Crystals of two elements compared by density and band gap

For 8 crystals of two elements, the density and band gap were calculated with PBEsol using VASP 6.6.1, and the results are collected below.

\begin{tabular}{lrr}
\hline
crystal & density (g/cm³) & band gap (eV) \\
\hline
InAg (R-3m) & 9.2 & 0.00 \\
GaNi3 (Fm-3m) & 9.3 & 0.00 \\
MoP (NiAs type) & 7.4 & 0.00 \\
Ti5Nb (Pmm2) & 5.5 & 0.00 \\
LuN (P6\_3/mmc) & 10.3 & 0.64 \\
Ga2Se3 (Imm2) & 5.1 & 0.51 \\
Sn3As4 (P-43m) & 5.7 & 0.45 \\
PtS (P4\_2/m) & 11.2 & 0.22 \\
\hline
\end{tabular}

Knowing the density of a crystal in this table tells you little about its band gap.

As a rule, PBEsol gives band gaps that are somewhat smaller than the measured ones.